Exercise: defect formation energy and gap between filled and empty levels for a set of oxygen interstitials

In the table, 14 oxygen interstitials appear with their defect formation energy and gap between filled and empty levels. Each value was calculated with PBE in Quantum ESPRESSO.

| crystal | crystal structure | defect | defect formation energy (eV) | gap between filled and empty levels (eV) |
|---|---|---|---|---|
| SiO2 | Pna2_1 | O interstitial, cell of 25 atoms | 1.99 | 4.3 |
| AlN | wurtzite | O interstitial, cell of 37 atoms | 1.51 | 3.8 |
| KCl | rock salt | O interstitial, cell of 33 atoms | 1.27 | 3.3 |
| Zr2HfTiO8 | P-42m | O interstitial, cell of 25 atoms | 2.18 | 3.1 |
| Mg2TiGeO6 | R3 | O interstitial, cell of 41 atoms | 1.91 | 2.9 |
| GaAlN2 | P3m1 | O interstitial, cell of 49 atoms | 1.46 | 2.7 |
| Ga2O3 | C2/m | O interstitial, cell of 31 atoms | 5.28 | 1.8 |
| Ga4AsP3 | P-43m | O interstitial, cell of 33 atoms | -1.18 | 1.2 |
| Se | P3_121 | O interstitial, cell of 28 atoms | -0.23 | 0.9 |
| LiBC | P6_3/mmc | O interstitial, cell of 55 atoms | -0.14 | 0.8 |
| Si | I4_1/amd | O interstitial, +1% biaxial strain in the (001) plane, cell of 33 atoms | -2.51 | 0.5 |
| AlIn5N6 | P3m1 | O interstitial, cell of 37 atoms | -0.81 | 0.1 |
| InN | wurtzite | O interstitial, cell of 37 atoms | 0.82 | 0.0 |
| Hg2SeS | P3m1 | O interstitial, cell of 37 atoms | -0.17 | 0.0 |

Reading down the column, we found the highest defect formation energy for the O interstitial in Ga2O3 (5.28 eV) and the lowest defect formation energy for the O interstitial in Si (-2.51 eV). The table showed a tendency for the defect formation energy to be higher in crystals whose gap between filled and empty levels was larger.

For the O interstitial in Ga4AsP3 compared with the O interstitial in InN, the tendency was reversed. The gap between filled and empty levels was 1.2 eV against 0.0 eV, while the defect formation energy was -1.18 eV against 0.82 eV, so the O interstitial in Ga4AsP3 had the larger gap between filled and empty levels and still the lower defect formation energy. Another departure appeared when the O interstitial in AlN was compared with the O interstitial in Ga2O3. Although the O interstitial in AlN had a larger gap between filled and empty levels (3.8 eV versus 1.8 eV), the defect formation energy we obtained for it, 1.51 eV, was lower than that of the O interstitial in Ga2O3, which was 5.28 eV. The 4 crystals that contain oxygen had a mean defect formation energy of 2.84 eV, against 0.00 eV for the rest.